The table covers 12 crystals of space group Immm that contain nitrogen. Its columns give the shear modulus, lattice parameter a and lattice parameter b, as calculated with PBEsol in Quantum ESPRESSO 7.5.

```
crystal  shear modulus (GPa)  a (Å)  b (Å)
YIn2N3                 95.65   3.34  4.796
Sc2GaN3               128.59   3.11  4.459
Hf2TeN2                54.61   3.68  4.101
Sc2InN3               125.80   3.21  4.531
ScIn2N3               105.13   3.25  4.632
YSc2N3                145.94   3.25  4.625
Sc2AlN3               159.73   3.06  4.410
Y2Sc3N5               141.86   3.26  4.654
GaIn2N3               109.71   3.18  4.554
Hf2SeN2                62.19   3.56  4.109
Y2ScN3                134.46   3.34  4.751
Al2GaN3               197.11   2.90  4.106
```

The lowest shear modulus is found for Hf2TeN2, with 54.61 GPa. The highest is found for Al2GaN3, with 197.11 GPa. The lattice parameter a and the shear modulus tend to move in opposite directions. A larger lattice parameter a usually goes with a lower shear modulus. Compare Y2Sc3N5 and GaIn2N3. The lattice parameter a is 3.26 Å for Y2Sc3N5 and 3.18 Å for GaIn2N3. The shear modulus is 141.86 GPa for Y2Sc3N5 and 109.71 GPa for GaIn2N3. So Y2Sc3N5 has the larger lattice parameter a but the higher shear modulus. The shear modulus decreases steadily along the series Sc2AlN3 159.73 GPa, Sc2GaN3 128.59 GPa, Sc2InN3 125.80 GPa.